A survey of crystals of two elements: computed density of states near the Fermi level and Fermi velocity

For 16 crystals of two elements, the density of states near the Fermi level and Fermi velocity listed in the table are results of calculations carried out with FLEUR at the LDA+SOC level. The structures had been optimised beforehand with PBEsol, a different method from that of the present calculations. Only the mean atomic mass is independent of the calculations, being determined by the formula alone.

| crystal | structure | mean atomic mass (u) | DOS within 0.2 eV of the Fermi level (states/eV per atom) | mean Fermi velocity (×10⁵ m/s) |
|---|---|---|---|---|
| ZrAu2 | I4/mmm | 161.7 | 0.553 | 2.434 |
| ZrAg2 | I4/mmm | 102.3 | 0.538 | 2.521 |
| PtMo | Pmma | 145.5 | 0.742 | 3.532 |
| AgMo | Pmma | 101.9 | 0.828 | 3.835 |
| IrMo | Pmma | 144.1 | 0.687 | 5.405 |
| ZrCd2 | I4/mmm | 105.3 | 0.606 | 5.639 |
| HgS | rock salt | 116.3 | 0.476 | 5.897 |
| YB2 | P6/mmm | 36.8 | 0.334 | 5.933 |
| MoN | rock salt | 55.0 | 0.813 | 6.301 |
| YGa2 | P6/mmm | 76.1 | 0.415 | 6.325 |
| HgSe | rock salt | 139.8 | 0.526 | 6.822 |
| NbW2 | I4/mmm | 153.5 | 0.397 | 7.860 |
| Pt2Si | I4/mmm | 139.4 | 0.256 | 9.610 |
| HgPb | WC type | 203.9 | 0.378 | 10.691 |
| CdPb | WC type | 159.8 | 0.444 | 11.165 |
| InAu | R-3m | 155.9 | 0.356 | 12.185 |

Taken together, the entries show the density of states near the Fermi level falling as the Fermi velocity grows in most cases, so that a higher Fermi velocity mostly goes with a lower density of states near the Fermi level. One pair that goes against it is MoN and ZrAg2. Although MoN has the higher Fermi velocity, 6.301 ×10⁵ m/s compared with 2.521 ×10⁵ m/s, its density of states near the Fermi level of 0.813 states/eV per atom is higher than the 0.538 states/eV per atom of ZrAg2. With almost matching Fermi velocities of 6.301 ×10⁵ m/s and 6.325 ×10⁵ m/s, MoN and YGa2 nonetheless differ distinctly in density of states near the Fermi level (0.813 states/eV per atom versus 0.415 states/eV per atom). The 3 crystals that contain zirconium have a mean Fermi velocity of 3.531 ×10⁵ m/s, compared with 7.351 ×10⁵ m/s for the remainder.